For 7 point defects in crystals that contain nickel, VASP 6.6.1 calculations at the PBEsol+SOC level give the maximum atomic orbital moment and maximum atomic spin moment shown below. All crystal structures had first been relaxed with PBEsol.

```
crystal	crystal structure	defect	max. orbital moment of an atom (μB)	max. spin moment of an atom (μB)
Ni	fcc	12.5% W	0.01	0.10
FeNi3	Cu3Au type	Cd-doped, cell of 32 atoms	0.06	2.83
TaNi5	F-43m	Fe-doped, cell of 24 atoms	0.10	2.58
NiO	R-3m	Ca-doped, cell of 28 atoms	0.13	1.28
Ta2NiO6	P4_2/mnm	Ga-doped, cell of 36 atoms	0.13	1.37
V2NiTe2O10	P-1	O vacancy (next to 1 Ni and 2 Te), cell of 29 atoms	0.15	1.45
BaNiO3	P6_3mc	Co-doped, cell of 30 atoms	0.40	0.60
```

Sorting by maximum atomic orbital moment leaves the maximum atomic spin moment without a clear pattern. The largest maximum atomic spin moment belongs to Cd-doped FeNi3 (2.83 μB), the smallest to Ni with 12.5% W (0.10 μB).